Below you'll find change in volume per atom, substitution energy and distance to the site's neighbours for 17 bismuth-doped crystals. These are calculated values (SevenNet-l3i5+D3(BJ), run in SevenNet 0.13.0).

```
crystal     crystal structure                                                                defect  change in volume (%)  substitution energy (eV)  mean distance to neighbours (Å)
ZnBeO2                  I-42d                                            Bi-doped, cell of 32 atoms                  3.59                      3.37                             2.22
CrSiTe3                   R-3                                            Bi-doped, cell of 30 atoms                  1.50                      0.40                             2.96
Sn2Se3S                  P3m1                                            Bi-doped, cell of 24 atoms                  1.08                      1.17                             2.90
Sn4Se5S3                   Pm                                            Bi-doped, cell of 24 atoms                  1.85                      1.10                             2.86
Cu2ZnSnSe4                I-4                                            Bi-doped, cell of 32 atoms                  1.05                      0.64                             2.76
Al4TeSe2S                P3m1                                            Bi-doped, cell of 32 atoms                 -0.17                      2.32                             2.73
Mo2Te3Se                 P3m1                                            Bi-doped, cell of 24 atoms                  1.80                      1.57                             2.76
Cu2HgSiSe4                I-4                                            Bi-doped, cell of 32 atoms                  3.26                      0.91                             2.74
KMgAs                    Pmmn     Bi-doped, −3% biaxial strain in the (100) plane, cell of 24 atoms                  1.85                      2.04                             2.91
Mo4Te3Se5                P3m1                                            Bi-doped, cell of 36 atoms                  0.39                      0.97                             2.82
HfTi3O8                    Cm                                            Bi-doped, cell of 36 atoms                  3.90                      6.57                             2.21
ZrGe3O8                  Immm                                            Bi-doped, cell of 24 atoms                  6.43                      2.87                             2.17
Mo2Se3S                  P3m1                                            Bi-doped, cell of 24 atoms                  6.03                      3.90                             2.77
MoTeSe                  P-6m2                                            Bi-doped, cell of 24 atoms                  5.14                      2.92                             2.98
CdCu2SiSe4                I-4                                            Bi-doped, cell of 32 atoms                  1.58                      1.16                             2.81
GeSnSe3S                 P3m1  Bi-doped, −1.6% biaxial strain in the (0001) plane, cell of 24 atoms                 -0.42                      0.89                             2.73
Si2GeSnO8                Cmmm                                            Bi-doped, cell of 48 atoms                  3.53                      4.12                             2.14
```

The highest substitution energy here belongs to Bi-doped HfTi3O8, at 6.57 eV. The lowest substitution energy belongs to Bi-doped CrSiTe3, at 0.40 eV. Crystals with a larger change in volume per atom mostly have a higher substitution energy as well, though not in every case. A case that breaks the pattern is Bi-doped Cu2HgSiSe4. Its change in volume per atom is larger than that of Bi-doped Al4TeSe2S (3.26 % vs. -0.17 %), and still its substitution energy is lower, 0.91 eV against 2.32 eV for Bi-doped Al4TeSe2S. Bi-doped ZrGe3O8 and Bi-doped Si2GeSnO8 are another exception: Bi-doped ZrGe3O8 has the larger change in volume per atom (6.43 % against 3.53 %), but its substitution energy is lower (2.87 eV against 4.12 eV). Averaged over the 4 crystals that contain oxygen, the substitution energy is 4.23 eV, compared with 1.54 eV for the others. All defects here are neutral. Their energies assume atoms are exchanged with the pure elements.